# Crystals that contain oxygen: minimum direct gaps

For 21 crystals that contain oxygen, the minimum direct gaps were computed at the SCAN level with VASP. The results are collected in the table. Structural relaxation was carried out in advance with PBE. The column of mean atomic masses is taken from the formulas and does not stem from the calculations.

```json
[
  {"crystal": "Hf2S3O", "structure": "P2_1", "mean atomic mass (u)": 78.2, "minimum direct gap (eV)": 1.9},
  {"crystal": "Lu3TaO7", "structure": "Cmmm", "mean atomic mass (u)": 74.4, "minimum direct gap (eV)": 3.6},
  {"crystal": "HfO2", "structure": "P4_2/nmc", "mean atomic mass (u)": 70.2, "minimum direct gap (eV)": 5.1},
  {"crystal": "AlTlO2", "structure": "Fd-3m", "mean atomic mass (u)": 65.8, "minimum direct gap (eV)": 2.6},
  {"crystal": "LaCuSO", "structure": "P-6m2", "mean atomic mass (u)": 62.6, "minimum direct gap (eV)": 0.3},
  {"crystal": "Hf3GeO8", "structure": "P2/m", "mean atomic mass (u)": 61.3, "minimum direct gap (eV)": 2.8},
  {"crystal": "MgPbO3", "structure": "R3c", "mean atomic mass (u)": 55.9, "minimum direct gap (eV)": 1.1},
  {"crystal": "ZrHfO4", "structure": "P2_1/c", "mean atomic mass (u)": 55.6, "minimum direct gap (eV)": 4.1},
  {"crystal": "La2ScInO6", "structure": "R3", "mean atomic mass (u)": 53.4, "minimum direct gap (eV)": 4.7},
  {"crystal": "Sr2TiPbO6", "structure": "P4/mmm", "mean atomic mass (u)": 52.6, "minimum direct gap (eV)": 1.0},
  {"crystal": "GeSnO4", "structure": "Cmmm", "mean atomic mass (u)": 42.6, "minimum direct gap (eV)": 1.1},
  {"crystal": "AlGaIn2O6", "structure": "Cm", "mean atomic mass (u)": 42.2, "minimum direct gap (eV)": 2.2},
  {"crystal": "ScInO3", "structure": "P6_3/mmc", "mean atomic mass (u)": 41.6, "minimum direct gap (eV)": 2.6},
  {"crystal": "ZnO", "structure": "P4_2/mnm", "mean atomic mass (u)": 40.7, "minimum direct gap (eV)": 1.1},
  {"crystal": "TiRuO3", "structure": "R3c", "mean atomic mass (u)": 39.4, "minimum direct gap (eV)": 0.6},
  {"crystal": "SrTiO3", "structure": "I4/mcm", "mean atomic mass (u)": 36.7, "minimum direct gap (eV)": 2.2},
  {"crystal": "TiFeO3", "structure": "R3c", "mean atomic mass (u)": 30.3, "minimum direct gap (eV)": 0.7},
  {"crystal": "TiO2", "structure": "fluorite", "mean atomic mass (u)": 26.6, "minimum direct gap (eV)": 2.2},
  {"crystal": "TiO2", "structure": "rutile", "mean atomic mass (u)": 26.6, "minimum direct gap (eV)": 2.2},
  {"crystal": "AlGaN2O8", "structure": "C2", "mean atomic mass (u)": 21.1, "minimum direct gap (eV)": 4.8},
  {"crystal": "Al2O3", "structure": "C2/m", "mean atomic mass (u)": 20.4, "minimum direct gap (eV)": 5.4}
]
```

The values in the table give no indication of a clear link between the mean atomic mass and the minimum direct gap.